## The distance to the site's neighbours and change in volume per atom of point defects in crystals that contain silicon

This table collects calculated values of distance to the site's neighbours and change in volume per atom for 15 point defects in crystals that contain silicon. The calculations used PET-MAD-S 1.6 as implemented in UPET.

```
crystal      crystal structure                                           defect  mean distance to neighbours (Å)  change in volume (%)
Si6GeC5                     Cm                                         16.7% Ga                             1.99                 1.552
Si4GeC3                  P-43m                        P-doped, cell of 32 atoms                             2.27                 3.370
Si3Ge2C                   P3m1                                          12.5% P                             2.27                −1.721
CoNiSi4                 P4/mmm  6.25% As, −1% biaxial strain in the (001) plane                             2.33                 0.971
Hf2Ni2Si3                 Cmcm                       Ge-doped, cell of 28 atoms                             2.36                 0.652
Si3Ge5                    P3m1                                            5% Ga                             2.40                 0.058
SrSi2                   P4_132                       Al-doped, cell of 24 atoms                             2.45                 1.157
SiSn2C                   P-4m2                       Bi-doped, cell of 32 atoms                             2.52                 1.119
Pd6SiGe2                   P-6                       Al-doped, cell of 27 atoms                             2.54                −0.264
Si7Ge3                      Cm                                         11.1% In                             2.55                 1.637
SrAuSi3                   I4mm                       Ag-doped, cell of 25 atoms                             2.57                 0.286
WSi2                    P6_222                       Sb-doped, cell of 27 atoms                             2.71                 2.896
Ti4Ni4Si3Ge                 Pm                                         12.5% Sc                             2.76                 1.567
TiSi                      Cmmm                       Sc-doped, cell of 32 atoms                             2.83                 1.108
Hf5Si3                P6_3/mcm                       Ga-doped, cell of 32 atoms                             2.91                 0.454
```

The distance to the site's neighbours ranges from 1.99 Å for Si6GeC5 with 16.7% Ga to 2.91 Å for Ga-doped Hf5Si3. The change in volume per atom does not follow the distance to the site's neighbours in any evident way. A mean distance to the site's neighbours of 2.26 Å holds for the 4 crystals that contain carbon. The rest have a mean of 2.58 Å.